Calculated energy above the bulk and layer spacing of 10 sheets that contain iodine. Method rev-vdW-DF2, program Quantum ESPRESSO.

| crystal | form | energy above the bulk (J/m²) | layer spacing (Å) |
|---|---|---|---|
| TiAsI | 2 layers | 0.45 | 6.3088 |
| TlAuI4 | 2 layers | 0.20 | 6.5175 |
| CdI2 | 2 layers | 0.22 | 6.8811 |
| Ge2IN | 2 layers | 0.32 | 9.6396 |
| SrPbPI | 2 layers | 0.60 | 8.4232 |
| PbIBr | 2 layers | 0.19 | 6.7040 |
| SbI3 | 2 layers | 0.20 | 6.9221 |
| TlI | 4 layers | 0.33 | 6.5032 |
| YCI | 2 layers | 0.28 | 10.4359 |
| GeI2 | 4 layers | 0.22 | 6.9071 |

Of all entries, SrPbPI has the highest energy above the bulk and PbIBr the lowest energy above the bulk, with 0.60 J/m² and 0.19 J/m². Energy above the bulk and layer spacing show no clear relation in this table.